## Crystals of space group I4_1/a: calculated bulk modulus, density, shear modulus and volume per atom

For 6 crystals of space group I4_1/a, the bulk modulus, density, shear modulus and volume per atom given below were obtained from PBE calculations performed in the unnamed plane-wave code.

```
crystal,bulk modulus (GPa),density (g/cm³),shear modulus (GPa),volume per atom (Å³)
HfGeO4,210.54,8.19,89.71,10.64
SrMn2O4,106.09,4.88,40.83,12.70
AgReO4,29.03,6.58,4.67,15.06
ZrGeO4,202.15,5.86,84.11,10.76
NaReO4,23.31,5.04,8.91,14.99
GeSnO4,158.24,6.53,42.26,10.83
```

Without exception, the order of the crystals by shear modulus is the inverse of their order by volume per atom. Among the entries, the largest volume per atom belongs to AgReO4, at 15.06 Å³, and the smallest to HfGeO4, at 10.64 Å³.